For 10 crystals of space group P-3m1, the table gives the lattice parameter c and basal-plane Drude plasma energy that the unnamed code yields at the r2SCAN level.

```
crystal,c (Å),basal-plane Drude plasma energy (eV)
Ti3Al2Mo,5.511,1.59
Ti3MoGe2,5.310,2.87
Ti3MoSi2,5.244,3.07
Ti3Cu2Mo,5.334,3.72
Sc2TiN3,7.648,4.96
Sc2ZrN3,7.844,5.47
Sc2HfN3,7.808,5.71
Ti3CN2,7.388,6.57
Zr3CN2,8.012,7.21
Hf3CN2,7.899,7.63
```

The table places Hf3CN2 at the top in basal-plane Drude plasma energy, with 7.63 eV, and Ti3Al2Mo at the bottom, with 1.59 eV. Where the lattice parameter c is larger, the basal-plane Drude plasma energy is usually higher too. Ti3Al2Mo and Ti3MoSi2 run against this tendency: Ti3Al2Mo has the larger lattice parameter c of the two (5.511 Å against 5.244 Å), yet its basal-plane Drude plasma energy, 1.59 eV, is lower than that of Ti3MoSi2, 3.07 eV. Sc2ZrN3 and Ti3CN2 likewise break the pattern. Sc2ZrN3 shows the larger lattice parameter c, 7.844 Å compared with 7.388 Å, but its basal-plane Drude plasma energy is lower, at 5.47 eV compared with 6.57 eV for Ti3CN2.